### Films with (11-20) faces: band gap and electron affinity

In this experiment the band gap and electron affinity of 18 films with (11-20) faces were computed with r2SCAN, and VASP was used for all runs. The table collects the results. Structural relaxation was not part of these runs. It had been done before, with PBE.

```json
[
  {"crystal": "Al2Ga2InSb5(11-20)", "crystal structure": "R3m", "film": "6.7 Å", "band gap (eV)": 0.31, "electron affinity (eV)": 4.624},
  {"crystal": "InN(11-20)", "crystal structure": "wurtzite", "film": "9.0 Å", "band gap (eV)": 0.58, "electron affinity (eV)": 4.949},
  {"crystal": "GaAlSb2(11-20)", "crystal structure": "R3m", "film": "8.8 Å", "band gap (eV)": 0.94, "electron affinity (eV)": 3.993},
  {"crystal": "AlInAsP(11-20)", "crystal structure": "R3m", "film": "10.3 Å", "band gap (eV)": 1.20, "electron affinity (eV)": 4.216},
  {"crystal": "Al2PN(11-20)", "crystal structure": "P3m1", "film": "10.5 Å", "band gap (eV)": 1.39, "electron affinity (eV)": 3.847},
  {"crystal": "AlIn2Sb2As(11-20)", "crystal structure": "P3m1", "film": "4.5 Å", "band gap (eV)": 1.59, "electron affinity (eV)": 3.715},
  {"crystal": "Al4C3(11-20)", "crystal structure": "R-3m", "film": "6.7 Å", "band gap (eV)": 1.72, "electron affinity (eV)": 3.173},
  {"crystal": "Cd5Te4S(11-20)", "crystal structure": "R3m", "film": "9.2 Å", "band gap (eV)": 1.75, "electron affinity (eV)": 3.939},
  {"crystal": "MgPbTeSe(11-20)", "crystal structure": "R3m", "film": "8.5 Å", "band gap (eV)": 1.93, "electron affinity (eV)": 3.380},
  {"crystal": "Pb3Se2S(11-20)", "crystal structure": "P-3m1", "film": "4.3 Å", "band gap (eV)": 1.93, "electron affinity (eV)": 3.099},
  {"crystal": "Si2Ge3Sn(11-20)", "crystal structure": "P3m1", "film": "4.1 Å, H-capped", "band gap (eV)": 2.22, "electron affinity (eV)": 2.958},
  {"crystal": "Si3Sn(11-20)", "crystal structure": "R3m", "film": "4.1 Å, H-capped", "band gap (eV)": 2.27, "electron affinity (eV)": 2.977},
  {"crystal": "Al2CO(11-20)", "crystal structure": "P-6m2", "film": "6.9 Å", "band gap (eV)": 2.64, "electron affinity (eV)": 2.741},
  {"crystal": "PbSb2O6(11-20)", "crystal structure": "P-31m", "film": "8.1 Å", "band gap (eV)": 2.65, "electron affinity (eV)": 4.872},
  {"crystal": "ZnS(11-20)", "crystal structure": "R3m", "film": "7.7 Å", "band gap (eV)": 3.09, "electron affinity (eV)": 3.367},
  {"crystal": "Be3Se2S(11-20)", "crystal structure": "–", "film": "11 Å, S at the surface", "band gap (eV)": 3.60, "electron affinity (eV)": 2.695},
  {"crystal": "MgBeO2(11-20)", "crystal structure": "P3m1", "film": "9.1 Å", "band gap (eV)": 4.12, "electron affinity (eV)": 1.504},
  {"crystal": "KCaCO3F(11-20)", "crystal structure": "P-6m2", "film": "5.2 Å", "band gap (eV)": 4.62, "electron affinity (eV)": 1.296}
]
```

Crystals with a larger electron affinity tend to have a smaller band gap. PbSb2O6(11-20) and Al4C3(11-20) go against this tendency: PbSb2O6(11-20) has the larger electron affinity (4.872 eV against 3.173 eV), yet its band gap is larger, 2.65 eV against 1.72 eV. No crystal here exceeds KCaCO3F(11-20) in band gap, which reaches 4.62 eV, and none falls below Al2Ga2InSb5(11-20), which comes to 0.31 eV. A mean band gap of 3.51 eV is found for the 4 crystals that contain oxygen, compared with 1.75 eV for all others.